# Calculated mean nearest-neighbour distance, density and formation energy for crystals that contain bismuth

Using VASP with PBE, the mean nearest-neighbour distance, density and formation energy were calculated for 14 crystals that contain bismuth. The table below shows what came out. The mean atomic mass is not a result of the calculations. It follows directly from the chemical formula.

```
crystal         structure  mean nearest-neighbour distance (Å)  density (g/cm³)  formation energy (eV/atom)  mean atomic mass (u)
Al3In3Bi2SbAs3         Cm                               2.6663              5.4                      −0.095                    99
KBiO3                 R-3                               2.2511              5.5                      −1.195                    59
Al2In3Bi2As3          R3m                               2.6569              5.6                      −0.117                   104
TaBiAs2O10             Pm                               1.8171              6.1                      −1.255                    50
AgBiS                Pnma                               2.5512              6.6                      −0.065                   116
GeBi2Te2Se2         I-4m2                               2.9690              6.7                      −0.117                   129
GeBi2Te2S2           R-3m                               2.9082              6.9                      −0.005                   116
KTaAlBiO6            P4mm                               2.0824              7.5                      −2.346                    55
Bi8Te3Se3            C2/m                               3.0253              8.0                      −0.216                   164
GdYBi2               R-3m                               3.1782              8.5                      −0.924                   166
SiBi12O20             I23                               2.0544              8.8                      −1.379                    87
AlRuBi2O6              R3                               2.0408              8.9                      −1.464                    64
Ni3Sn3Bi               Cm                               2.6347              9.2                      −0.158                   106
GaCo4Bi             P-6m2                               2.4169             10.4                       0.289                    86
```

The mean nearest-neighbour distance and the mean atomic mass tend to go together here. In most cases, a crystal whose mean nearest-neighbour distance is larger also has a mean atomic mass that is higher, although there can be exceptions. Al3In3Bi2SbAs3 does not follow this pattern. Its mean nearest-neighbour distance of 2.6663 Å is larger than the 2.5512 Å of AgBiS, yet its mean atomic mass, 99 u, is lower than that of AgBiS (116 u). It is worth keeping in mind that these calculations do not show whether every crystal here can be made. Some are known only on paper.